### Table of band gap and effective electron mass for crystals that contain hafnium

The table lists 6 crystals that contain hafnium together with their band gap and effective electron mass. All values were calculated with SCAN in VASP 6.6.1. The geometries used here come from an earlier relaxation with LDA.

| crystal | band gap (eV) | electron mass (mₑ) |
|---|---|---|
| Hf3SnO8 (P3m1) | 4.5 | 1.00 |
| KLaHf2O6 (P4/mmm) | 4.0 | 0.56 |
| HfGeO4 (P2_1/m) | 4.3 | 0.50 |
| SrHfO3 (P4/mbm) | 4.3 | 0.49 |
| Hf2GeSnO8 (Pm) | 3.4 | 0.47 |
| Hf2AgIrSn2 (R3m) | 0.9 | 0.45 |

The largest effective electron mass in the table belongs to Hf3SnO8, at 1.00 mₑ. The smallest belongs to Hf2AgIrSn2, at 0.45 mₑ. Compare any two crystals in the table. In most cases, the one with the larger band gap also has the larger effective electron mass. An example against the trend is SrHfO3 compared with KLaHf2O6. With 4.3 eV against 4.0 eV, SrHfO3 has the larger band gap. Its effective electron mass, however, is smaller: 0.49 mₑ against 0.56 mₑ.